Crystals of space group I4_1md: mean nearest-neighbour distance and formation energy

The table lists mean nearest-neighbour distance and formation energy for 20 crystals of space group I4_1md, calculated with r2SCAN in the unnamed code. Unlike the other columns, the mean atomic mass is fixed by the formula alone.

| crystal | mean nearest-neighbour distance (Å) | formation energy (eV/atom) | mean atomic mass (u) |
|---|---|---|---|
| SnSiO4 | 1.81 | -2.24 | 35.13 |
| LaInPb | 3.06 | -0.51 | 153.64 |
| LuAgSeS | 2.70 | -1.42 | 98.47 |
| HfSiO4 | 1.80 | -3.14 | 45.10 |
| LuAuSeS | 2.70 | -1.20 | 120.74 |
| WSnO4 | 2.01 | -1.80 | 61.09 |
| TiMoSi | 2.42 | 0.18 | 57.30 |
| MgZnF4 | 1.99 | -3.21 | 27.61 |
| HfSnO4 | 2.07 | -2.79 | 60.20 |
| NiAsO4 | 1.81 | -1.18 | 32.94 |
| InIrO4 | 1.96 | -1.17 | 61.84 |
| Ti4CO | 2.08 | -1.41 | 36.58 |
| Ga2TeSe2 | 2.45 | -0.62 | 85.00 |
| GeSnO4 | 1.91 | -1.79 | 42.56 |
| NbVO4 | 1.96 | -2.82 | 34.64 |
| WSiO4 | 1.79 | -2.27 | 45.99 |
| VGeS4 | 2.29 | -0.49 | 41.97 |
| SiGeO4 | 1.78 | -2.32 | 27.45 |
| TiTaO4 | 1.97 | -3.15 | 48.80 |
| LaGaGe | 2.71 | -0.85 | 93.75 |

Of all entries, LaInPb reaches the largest mean nearest-neighbour distance, 3.06 Å, while SiGeO4 has the smallest mean nearest-neighbour distance, 1.78 Å. Crystals with a higher mean atomic mass tend to have a larger mean nearest-neighbour distance. Not every pair fits. Although the mean atomic mass of WSiO4 is higher than that of MgZnF4 (45.99 u, 27.61 u), its mean nearest-neighbour distance, 1.79 Å, is smaller than the 1.99 Å of MgZnF4.